Values of effective electron mass, minimum direct gap and effective hole mass were computed with HSE06 in the unnamed plane-wave code for 6 crystals of three elements. They are listed below. Structural relaxation had been carried out beforehand with r2SCAN+rVV10. The mean atomic mass given in the table is obtained from the formula, not from the calculations.

```
crystal   structure  electron mass (mₑ)  minimum direct gap (eV)  hole mass (mₑ)  mean atomic mass (u)
NiPtO4        P-3m1               1.122                     1.59            2.17                    53
ZnPb2H6      P2_1/c               0.305                     2.26            0.43                    54
PbHCl2       P2_1/c               0.714                     2.02            1.25                    70
PtSnS4         P2/m               0.511                     2.19            0.69                    74
ScInTe3      Cmc2_1               0.440                     1.26            0.38                   109
GeBi2Se4        R3m               0.224                     0.50            0.36                   115
```

- There is a tendency for the effective hole mass to be larger in crystals whose effective electron mass is larger.
- ScInTe3 has a larger effective electron mass than ZnPb2H6 (0.440 mₑ against 0.305 mₑ), but its effective hole mass is smaller (0.38 mₑ against 0.43 mₑ).
- NiPtO4 has the largest effective electron mass (1.122 mₑ) and GeBi2Se4 the smallest (0.224 mₑ).